# Calculated band gap and volume per atom for crystals of space group Cc

This table covers 10 crystals of space group Cc. Its columns give the band gap and volume per atom. The numbers come from r2SCAN calculations run in VASP.

```
crystal    band gap (eV)  volume per atom (Å³)
AlGa2P3            1.892                20.326
InAuSn3            0.000                25.212
AlIn2P3            1.894                23.782
AsNO               3.087                14.963
TiSeS              1.428                27.535
AlIn2N3            1.099                13.643
CdSiAsP            1.465                22.549
YZnSiN3            2.582                12.356
Mg2TiGeO6          4.281                12.048
Si3Ge3N8           4.006                11.379
```

Which crystal has the largest volume per atom? The answer is TiSeS, with 27.535 Å³. The smallest volume per atom is found for Si3Ge3N8, with 11.379 Å³. A pattern appears when we sort by band gap. As the band gap becomes larger, the volume per atom mostly becomes smaller. Some crystals may break the pattern.

The trend has exceptions, and AlIn2P3 and AlIn2N3 are one example. AlIn2P3 has a larger band gap than AlIn2N3 (1.894 eV versus 1.099 eV). Still, the volume per atom of AlIn2P3 is larger (23.782 Å³ versus 13.643 Å³). The table contains 4 crystals that contain nitrogen. For these, the mean volume per atom comes to 13.085 Å³. For all others it comes to 21.909 Å³.